# A table of crystals that contain gallium: transverse speed of sound, shear modulus and density of states near the Fermi level

The table brings together 11 crystals that contain gallium and their transverse speed of sound, shear modulus and density of states near the Fermi level, every figure the result of a calculation with PBEsol, run in the unnamed code.

| crystal | transverse speed of sound (km/s) | shear modulus (GPa) | DOS within 0.2 eV of the Fermi level (states/eV per atom) |
|---|---|---|---|
| GaCd3N (Pm-3m) | 1.39 | 14.3 | 0.6 |
| GaIn3Te4 (Cmmm) | 1.66 | 18.8 | 0.4 |
| GaInSbAs (R3m) | 2.26 | 28.5 | 0.1 |
| GaPt3 (Cu3Au type) | 2.26 | 94.5 | 0.6 |
| Ga5Sb4As (R3m) | 2.40 | 31.9 | 0.0 |
| YMnGa (P4/nmm) | 2.42 | 36.5 | 0.9 |
| TaGaN2 (P3m1) | 2.70 | 68.8 | 0.4 |
| NbGaRhRu (P4mm) | 2.72 | 77.8 | 0.7 |
| Ga3BAs3N (Cm) | 2.89 | 45.5 | 0.1 |
| Zr2GaSb3 (P-4m2) | 3.02 | 71.1 | 0.4 |
| Ca2GaOsO6 (Fm-3m) | 3.58 | 81.4 | 0.3 |

The transverse speed of sound spans the range from 1.39 km/s for GaCd3N to 3.58 km/s for Ca2GaOsO6. On the whole, crystals with a higher shear modulus also have a higher transverse speed of sound, though the rule is not strict. The trend is not without exceptions. The shear modulus of GaPt3 is higher than that of Ga3BAs3N, 94.5 GPa compared with 45.5 GPa, but the transverse speed of sound of GaPt3 is lower: 2.26 km/s against 2.89 km/s.